The table lists the density and lattice parameter a of 13 crystals with the zinc-blende structure, calculated with PBEsol+D3(BJ) in the unnamed plane-wave code.

```
crystal  density (g/cm³)  a (Å)
MnS                  5.0  4.863
GaN                  6.2  4.473
ZnS                  4.3  5.308
BAs                  5.4  4.731
GaAs                 5.5  5.603
CdS                  5.0  5.771
GaP                  4.3  5.391
ZnSe                 5.5  5.576
CoO                  6.1  4.335
GaSb                 5.8  6.041
AlAs                 3.8  5.623
CuI                  6.3  5.861
BP                   3.1  4.488
```

No clear trend links the density to the lattice parameter a here. Down the group, GaN 4.473 Å, GaP 5.391 Å, GaAs 5.603 Å, GaSb 6.041 Å, the lattice parameter a increases at every step. GaN and CuI have nearly the same density (6.2 g/cm³ and 6.3 g/cm³) but clearly different lattice parameters a (4.473 Å and 5.861 Å).